# Table of volume per atom and formation energy for a set of crystals that contain tungsten

This table brings together the volume per atom and formation energy of 10 crystals that contain tungsten. The numbers come from calculations with PBE in VASP 6.6.1. The mean atomic mass in the table is not a calculated result but follows directly from each formula.

| crystal | structure | mean atomic mass (u) | volume per atom (Å³) | formation energy (eV/atom) |
|---|---|---|---|---|
| Ti2WMoSi4 | Pm | 60.98 | 14.6 | -0.452 |
| Ta2Al9W | Fmmm | 65.71 | 15.7 | -0.251 |
| BaWGe | P4/nmm | 131.27 | 29.5 | -0.126 |
| HfW5Si9 | Fmm2 | 90.03 | 14.4 | -0.214 |
| AlWN2 | P6_3/mmc | 59.71 | 9.5 | -0.520 |
| Nb2W3 | Fmmm | 147.47 | 16.8 | -0.039 |
| W2SiGe | Pmm2 | 117.10 | 15.6 | 0.075 |
| LiAlW2O8 | P2 | 44.13 | 10.6 | -2.354 |
| NbW4C5 | I4/mmm | 88.83 | 10.7 | 0.057 |
| Ta5WN6 | P-31m | 97.72 | 10.8 | -0.821 |

Among these crystals, BaWGe has the largest volume per atom, at 29.5 Å³, while AlWN2 has the smallest volume per atom, at 9.5 Å³. As a rule, though not without exceptions, a crystal with a higher mean atomic mass in this table also has a larger volume per atom. An exception to this trend shows up with Ta5WN6 and Ta2Al9W. Although Ta5WN6 has the higher mean atomic mass of the two (97.72 u against 65.71 u), its volume per atom is smaller, at 10.8 Å³ against 15.7 Å³.